Below are 8 sheets that contain selenium with their energy above the bulk, mean nearest-neighbour distance and minimum direct gap. Each value was computed in the unnamed code at the r2SCAN+rVV10 level.

| crystal | form | energy above the bulk (J/m²) | mean nearest-neighbour distance (Å) | minimum direct gap (eV) |
|---|---|---|---|---|
| Sb4Te4SeS | 2 layers | 0.29 | 2.800 | 0.666 |
| HfSe2 | single layer | 0.30 | 2.669 | 1.802 |
| Th2SeS5 | 2 layers | 0.27 | 2.509 | 2.243 |
| AgBiP2Se6 | 3 layers | 0.28 | 2.327 | 1.842 |
| GaInSe2 | 2 layers | 0.37 | 2.512 | 2.092 |
| SnSeS | 3 layers | 0.29 | 2.628 | 1.288 |
| In6Se5S | 2 layers | 0.26 | 2.612 | 1.562 |
| Bi3SbTe5Se | 2 layers | 0.30 | 2.981 | 0.754 |

A larger minimum direct gap usually goes with a smaller mean nearest-neighbour distance in this table. The trend fails for HfSe2 against SnSeS. Minimum direct gap: 1.802 eV and 1.288 eV. Mean nearest-neighbour distance: 2.669 Å and 2.628 Å. The mean nearest-neighbour distance of HfSe2 is larger despite the larger minimum direct gap. Of all entries, Th2SeS5 shows the largest minimum direct gap, 2.243 eV. At the other end is Sb4Te4SeS, with 0.666 eV.